## Computed density, volume per atom and Young's modulus of crystals of three elements

We calculate the density, volume per atom and Young's modulus of 9 crystals of three elements with PET-OMat-S in UPET 0.3.1 and collect the values in the table below.

```
crystal    structure  density (g/cm³)  volume per atom (Å³)  Young's modulus (GPa)
Co2IrRu         C2/m             13.5                12.631                  351.4
TlIr2Ge2       P-3m1             13.0                18.818                   57.8
Zr3Hf2N5        Immm              9.7                11.945                  333.7
ZrHfC2        P4/mmm              9.5                12.793                  391.4
Al5PtRh4        P4/m              8.9                13.765                  205.7
Nb3Al3Ru2       Pmm2              7.3                15.882                  170.6
Cu3SbP          Pmm2              6.6                17.157                   74.9
Al3CdPd2        Fmm2              6.5                17.419                   46.1
V4HCl            P-1              5.4                12.322                  136.2
```

The Young's modulus peaks at 391.4 GPa for ZrHfC2 and bottoms out at 46.1 GPa for Al3CdPd2. Crystals with a higher Young's modulus mostly have a smaller volume per atom. Compare ZrHfC2 with Zr3Hf2N5: ZrHfC2 has the higher Young's modulus (391.4 GPa versus 333.7 GPa) but the larger volume per atom (12.793 Å³ versus 11.945 Å³).